This memo covers 9 crystals that contain cadmium. For each one the table gives the density, band gap and volume per atom, calculated with PBEsol in the unnamed plane-wave code.

| crystal | structure | density (g/cm³) | band gap (eV) | volume per atom (Å³) |
|---|---|---|---|---|
| Li2Cd2Pd7Pt5 | I-42m | 13.783 | 0.000 | 14.751 |
| Cd4N | Pm-3m | 8.029 | 0.000 | 19.178 |
| CdHg4S5 | R3m | 7.077 | 0.000 | 25.227 |
| Cd4HgTe4Se | R3m | 6.242 | 0.000 | 32.976 |
| Cd5Te4Se | R3m | 5.808 | 0.347 | 32.922 |
| ZnCd5Te4Se2 | P3m1 | 5.777 | 0.261 | 31.041 |
| ZnCdSi2O6 | R3 | 5.609 | 3.000 | 9.768 |
| CdSnAsP | Cc | 5.290 | 0.000 | 26.449 |
| Mg2Cd2Te3S | Cm | 4.645 | 1.102 | 30.759 |

There is no consistent pattern linking density to volume per atom among these entries. Density in g/cm³ is 1.6605 times the mean atomic mass (in u) divided by the volume per atom (in Å³). The 4 crystals that contain tellurium have a mean volume per atom of 31.924 Å³. For the others the mean is 19.075 Å³.